The table below lists mean nearest-neighbour distance, refractive index at 193 nm and maximum zone-centre phonon frequency without LO shift for 6 crystals that contain mercury, all calculated with PBEsol in VASP.

```
crystal,structure,mean nearest-neighbour distance (Å),refractive index at 193 nm,"max. phonon at Γ, no LO shift (cm⁻¹)"
HgS,rock salt,2.732,1.13,147
Cu2HgGeTe4,I-42m,2.589,1.42,222
CdHgS2,P4/mmm,2.718,1.23,257
Zn3Hg2TeS4,R3m,2.405,1.88,326
Mg5HgO6,P-6m2,2.064,1.90,620
Mg4ZnHgO6,P-3m1,2.135,2.04,629
```

On the whole, a crystal with a higher refractive index at 193 nm usually has a smaller mean nearest-neighbour distance. The tendency does not hold for Mg4ZnHgO6 compared with Mg5HgO6. Although the refractive index at 193 nm of Mg4ZnHgO6 is higher, at 2.04 against 1.90, its mean nearest-neighbour distance of 2.135 Å is larger than the 2.064 Å of Mg5HgO6. Averaged over the 3 crystals that contain sulfur, the refractive index at 193 nm is 1.41, compared with 1.79 for the rest.